### Results for the electron affinity, ionisation energy and minimum direct gap of films with (11-20) faces

For 8 films with (11-20) faces, the electron affinity, ionisation energy and minimum direct gap were computed at the PBEsol+D3(BJ) level with GPAW. The values are given in the table. The crystal structures had been relaxed with r2SCAN before these calculations.

```
crystal         crystal structure   film  electron affinity (eV)  ionisation energy (eV)  minimum direct gap (eV)
GaInSbP(11-20)               P3m1  4.2 Å                    3.90                     5.3                     1.47
Ga2AsP(11-20)                 R3m  7.8 Å                    4.01                     5.1                     1.69
MgHg2S3(11-20)               P3m1  4.1 Å                    4.04                     6.0                     1.93
InBP2(11-20)                  R3m  3.6 Å                    4.06                     5.2                     1.18
InAs(11-20)              wurtzite  8.6 Å                    4.07                     5.1                     1.06
CdSe(11-20)              wurtzite  6.4 Å                    4.10                     5.9                     1.78
Al2InP3(11-20)               P3m1  8.0 Å                    4.10                     5.5                     1.54
Ga2AsN(11-20)                P3m1  5.4 Å                    4.55                     5.1                     0.99
```

Among these crystals, the minimum direct gap was largest for MgHg2S3(11-20), with 1.93 eV, and smallest for Ga2AsN(11-20), with 0.99 eV. The data showed a general tendency for the minimum direct gap to be larger where the ionisation energy was higher. The tendency did not hold for GaInSbP(11-20) compared with Ga2AsP(11-20): with a higher ionisation energy (5.3 eV against 5.1 eV), GaInSbP(11-20) had a smaller minimum direct gap, 1.47 eV against 1.69 eV.